# Band gap, lattice parameter a and density across crystals of space group R3m

Calculations with rMS-RPBEl in VASP gave the band gap, lattice parameter a and density listed here. The table holds 7 crystals of space group R3m. Note on the mass column: it is taken from the formula, not from the calculations.

```
crystal    band gap (eV)  a (Å)  mean atomic mass (u)  density (g/cm³)
Ga3InBBi5           0.00  4.446                137.97            7.254
Ga3InBSb5           0.00  4.295                 94.36            5.530
AlGa4P4N            0.46  3.740                 44.38            3.974
SnPbO3              1.22  5.846                 74.78            8.696
PbTiO3              2.42  5.630                 60.61            7.854
HfPbO3              3.20  5.870                 86.74            9.903
PbZrO3              3.28  5.937                 69.28            7.624
```

PbZrO3 has the largest lattice parameter a, at 5.937 Å. AlGa4P4N has the smallest, at 3.740 Å. Lattice parameter a and band gap tend to go together. Where the lattice parameter a is larger, the band gap is usually larger too. Compare Ga3InBBi5 with AlGa4P4N. Ga3InBBi5 has the larger lattice parameter a: 4.446 Å against 3.740 Å. Its band gap is smaller, though: 0.00 eV against 0.46 eV. The lattice parameter a of SnPbO3 is 5.846 Å. For HfPbO3, it is 5.870 Å, nearly the same. But the band gap values are 1.22 eV and 3.20 eV.